The table lists the density of states near the Fermi level, defect formation energy and outward shift of the neighbours of 9 point defects in crystals that contain niobium, calculated with PBEsol in Quantum ESPRESSO.

```
crystal	crystal structure	defect	DOS within 0.4 eV of the Fermi level (states/eV per atom)	defect formation energy (eV)	mean outward shift of neighbours (Å)
NbN	WC type	Nb vacancy, cell of 35 atoms	0.209	1.0	0.11
TaNb2VO8	Cmm2	O vacancy (site 4 of 4), cell of 23 atoms	0.452	5.9	0.11
Nb2PtRu	P4/mmm	Nb-on-Pt antisite, cell of 32 atoms	0.775	1.3	0.07
TiNbC2	P4/mmm	Nb vacancy, cell of 31 atoms	0.301	7.0	0.03
Ti3NbO8	Pmm2	O vacancy (site 6 of 6), cell of 23 atoms	0.480	5.4	0.02
TaNb3N4	C2	Nb-on-Ta antisite, cell of 32 atoms	0.114	0.0	0.01
Ta5NbN6	P-6	N vacancy, cell of 35 atoms	0.194	3.7	-0.02
Nb3WC4	Pm-3m	W-on-Nb antisite, cell of 32 atoms	0.407	1.7	-0.02
TiNbCo4	F-43m	Ti vacancy, cell of 23 atoms	1.410	3.0	-0.04
```

The table shows no clear relation between outward shift of the neighbours and defect formation energy. The defects carry no charge, and atoms removed or added are exchanged with the pure elements.